Density of states near the Fermi level and maximum atomic spin moment for a set of crystals that contain nickel

We used VASP with PW91 to calculate the density of states near the Fermi level and maximum atomic spin moment of 14 crystals that contain nickel. The table shows the values. We took the structures from earlier relaxations with PBEsol. The column for mean atomic mass is derived from the formula alone.

<table>
<tr><th>crystal</th><th>DOS within 0.2 eV of the Fermi level (states/eV per atom)</th><th>max. spin moment of an atom (μB)</th><th>mean atomic mass (u)</th></tr>
<tr><td>FeNiB (Ima2)</td><td>0.803</td><td>1.7</td><td>41.8</td></tr>
<tr><td>CaCoNiP2 (I-4m2)</td><td>0.733</td><td>0.4</td><td>43.9</td></tr>
<tr><td>CrNi3 (Fm-3m)</td><td>1.171</td><td>1.2</td><td>57.0</td></tr>
<tr><td>CrNi3 (P-6m2)</td><td>1.544</td><td>0.2</td><td>57.0</td></tr>
<tr><td>CrNi3 (I4/mmm)</td><td>0.969</td><td>1.2</td><td>57.0</td></tr>
<tr><td>CrNi3 (R-3m)</td><td>1.515</td><td>0.3</td><td>57.0</td></tr>
<tr><td>FeNi3 (Cu3Au type)</td><td>0.791</td><td>2.8</td><td>58.0</td></tr>
<tr><td>FeCoNi2 (Cmmm)</td><td>0.845</td><td>2.6</td><td>58.0</td></tr>
<tr><td>NiCu (Pmmn)</td><td>0.958</td><td>0.3</td><td>61.1</td></tr>
<tr><td>HfCoNiSi2 (I-4m2)</td><td>0.740</td><td>0.1</td><td>70.5</td></tr>
<tr><td>Ni2Pd (C2/c)</td><td>1.624</td><td>0.7</td><td>74.6</td></tr>
<tr><td>NiCuAg (P3m1)</td><td>0.613</td><td>0.2</td><td>76.7</td></tr>
<tr><td>NiPd (R-3m)</td><td>1.587</td><td>0.8</td><td>82.6</td></tr>
<tr><td>CoNi2Pt2 (Imm2)</td><td>1.320</td><td>1.8</td><td>113.3</td></tr>
</table>

- The maximum atomic spin moment is largest for FeNi3 and smallest for HfCoNiSi2.
- The maximum atomic spin moment shows no clear trend with the mean atomic mass.
- With almost equal mean atomic masses (57.0 u and 58.0 u), CrNi3 (P-6m2) and FeCoNi2 still differ in maximum atomic spin moment: 0.2 μB against 2.6 μB.
- For the 3 crystals that contain iron, the mean maximum atomic spin moment is 2.4 μB, against 0.7 μB for the rest.